Maximum gap near the Fermi level, change in volume per atom and distance to the site's neighbours of point defects in crystals that contain germanium from calculation

Here you find 9 point defects in crystals that contain germanium with their maximum gap near the Fermi level, change in volume per atom and distance to the site's neighbours, each calculated with PBE in GPAW 26.7.0.

```
crystal,crystal structure,defect,max. gap near the Fermi level (eV),change in volume (%),mean distance to neighbours (Å)
SiGeO4,Cmmm,"Cl-doped, cell of 24 atoms",1.77,15.9,2.37
GeSe2,I-42d,"Cl-doped, cell of 24 atoms",0.88,2.4,2.45
GeO2,P3_221,16.7% In,2.57,5.0,2.06
Si5Ge3,Pm,8.33% As,0.30,-0.2,2.47
Si2Ge,Pm,6.25% Ga,0.35,0.8,2.44
SiGe,Amm2,"6.25% Al, −1.2% biaxial strain in the (100) plane",0.27,0.3,2.45
Si3Ge,P3m1,"Al-doped, cell of 48 atoms",0.46,0.6,2.44
Si5Ge3C2,C2,"Bi-doped, cell of 30 atoms",0.38,2.8,2.41
Si2GeC3,P3m1,25% Al,1.32,2.9,2.01
```

In general, a larger change in volume per atom goes with a larger maximum gap near the Fermi level in this table. The tendency breaks for Cl-doped SiGeO4 and GeO2 with 16.7% In. With 15.9 % against 5.0 %, the change in volume per atom of Cl-doped SiGeO4 is larger, yet its maximum gap near the Fermi level (1.77 eV) is smaller than that of GeO2 with 16.7% In (2.57 eV).